Worked example: maximum gap near the Fermi level and maximum atomic spin moment of point defects in crystals that contain oxygen

In this exercise we work with 10 point defects in crystals that contain oxygen, whose maximum gap near the Fermi level and maximum atomic spin moment were computed at the PW91 level in GPAW 26.7.0. Before these calculations, all structures were relaxed with a different method, PBEsol.

```
crystal    crystal structure                                                                 defect  max. gap near the Fermi level (eV)  max. spin moment of an atom (μB)
SiO2                  P3_221                                                                11.1% B                               5.669                              0.15
ZrHf3O8                I-42m                                             Bi-doped, cell of 24 atoms                               3.119                              0.16
Na2CO3                  C2/m                                                                  25% B                               3.935                              0.17
ZnBe3O4                I-42m  Zn vacancy, +0.5% biaxial strain in the (001) plane, cell of 39 atoms                               4.272                              0.22
GeSn3O8                 Pmmm                                       F interstitial, cell of 25 atoms                               1.025                              0.42
MgPbO3                   R3c                                                                 25% Ag                               0.755                              0.44
Li2TaNbO6                 R3                                           Nb vacancy, cell of 39 atoms                               2.137                              0.59
LiNO3                   R-3c                                             Co-doped, cell of 40 atoms                               1.280                              1.91
ZnCr2O4               spinel                                           Zn vacancy, cell of 27 atoms                               0.557                              2.56
KLaO2                   R-3m                                             Cr-doped, cell of 28 atoms                               2.021                              2.68
```

Next, set maximum atomic spin moment against maximum gap near the Fermi level. On the whole, the crystals with a larger maximum atomic spin moment are those with a smaller maximum gap near the Fermi level. Compare Cr-doped KLaO2 with MgPbO3 with 25% Ag. With 2.68 μB against 0.44 μB, Cr-doped KLaO2 has the larger maximum atomic spin moment, and still its maximum gap near the Fermi level is larger: 2.021 eV against 0.755 eV. Reading down the column, Cr-doped KLaO2 has the largest maximum atomic spin moment, 2.68 μB, and SiO2 with 11.1% B the smallest, 0.15 μB.